Distance to the site's neighbours, change in volume per atom and maximum gap near the Fermi level of oxygen-doped crystals

The table below gives the distance to the site's neighbours, change in volume per atom and maximum gap near the Fermi level for 6 oxygen-doped crystals. All numbers come from PBE calculations run in the unnamed code.

| crystal | crystal structure | defect | mean distance to neighbours (Å) | change in volume (%) | max. gap near the Fermi level (eV) |
|---|---|---|---|---|---|
| Si3Ge3N8 | P-6 | O-doped, cell of 42 atoms | 1.8999 | 1.40 | 2.09 |
| Cu3TeS3Cl | Cm | O-doped, +0.5% biaxial strain in the (11-20) plane, cell of 32 atoms | 1.9147 | -1.54 | 0.49 |
| Si3N4 | P31c | O-doped, cell of 28 atoms | 1.9212 | 1.41 | 2.57 |
| LiF | rock salt | O-doped, cell of 54 atoms | 2.0551 | 0.50 | 7.24 |
| Sc5InN6 | P2/m | O-doped, cell of 24 atoms | 2.3242 | -0.24 | 0.68 |
| ScInN2 | P4/mmm | O-doped, cell of 32 atoms | 2.3652 | 0.28 | 0.26 |

The columns for maximum gap near the Fermi level and change in volume per atom show a trend. The change in volume per atom mostly increases as the maximum gap near the Fermi level increases. The trend does not hold for O-doped Cu3TeS3Cl and O-doped ScInN2. O-doped Cu3TeS3Cl has a maximum gap near the Fermi level of 0.49 eV, while O-doped ScInN2 has 0.26 eV. However, O-doped Cu3TeS3Cl has a change in volume per atom of -1.54 %, which is smaller than the 0.28 % of O-doped ScInN2.